**Crystals of space group Pm-3m that contain carbon and their densities of states near the Fermi level**

Below you will find 6 crystals of space group Pm-3m that contain carbon. Their densities of states near the Fermi level were computed with r2SCAN in GPAW. The geometries come from an earlier relaxation with PBEsol. The mean atomic mass in the table is not a calculated result. It follows directly from the formula.

```
crystal	mean atomic mass (u)	DOS within 0.2 eV of the Fermi level (states/eV per atom)
Sc3AlC	35	0.1
Ti3AlC	37	0.5
GaW3C	127	0.5
Y3PbC	97	0.4
Sc3ZnC	42	1.2
Ni3AgC	59	0.6
```

The highest density of states near the Fermi level in the table belongs to Sc3ZnC (1.2 states/eV per atom). The lowest density of states near the Fermi level belongs to Sc3AlC (0.1 states/eV per atom). Knowing the mean atomic mass of one of these crystals tells you little about its density of states near the Fermi level.